Each row of the table below is one of 14 films that contain silicon. The columns give the surface energy, work function and mean nearest-neighbour distance, which we calculated with PBEsol in the unnamed plane-wave code.

```
crystal             crystal structure    film  surface energy (J/m²)  work function (eV)  mean nearest-neighbour distance (Å)
Zr2WSi2(100)                   P4/mbm   6.7 Å                    2.8                3.97                                2.577
Si3Ge6SnPb2(10-10)               P31m  18.7 Å                    0.6                4.01                                2.496
WMo2Si6(001)                     C222  19.7 Å                    2.2                4.22                                2.519
ThCu2Si2(100)                  I4/mmm   6.1 Å                    1.9                4.29                                2.489
MoSi2(11-20)                   P6_222   6.1 Å                    2.4                4.33                                2.507
AgIrSi2(100)                   Pmn2_1   7.1 Å                    1.1                4.68                                2.377
PtIrSi2(001)                   P2_1/m  12.1 Å                    2.2                4.71                                2.392
PdSi(001)                        Pnma   9.1 Å                    1.8                4.74                                2.414
TiPtSi(010)                      Pnma   9.4 Å                    2.6                4.75                                2.448
Si3Ge2SnC2(11-20)                P3m1   5.4 Å                    0.8                4.80                                2.062
Ni3Si(311)                 Cu3Au type   4.2 Å                    2.5                4.98                                2.240
Co2PdSi6(10-10)                 P-3m1   9.8 Å                    1.9                5.00                                2.284
OsSi(001)                       P2_13   4.7 Å                    2.8                5.11                                2.423
SiC4(10-11)                      R-3m   7.1 Å                    1.8                5.54                                1.544
```

Next we compared the mean nearest-neighbour distance with the work function. Crystals with a larger mean nearest-neighbour distance mostly had a smaller work function, though not in every case. The trend breaks for TiPtSi(010) and AgIrSi2(100). Although the mean nearest-neighbour distance of TiPtSi(010) is larger (2.448 Å, compared with 2.377 Å for AgIrSi2(100)), the work function of TiPtSi(010) is larger (4.75 eV, compared with 4.68 eV).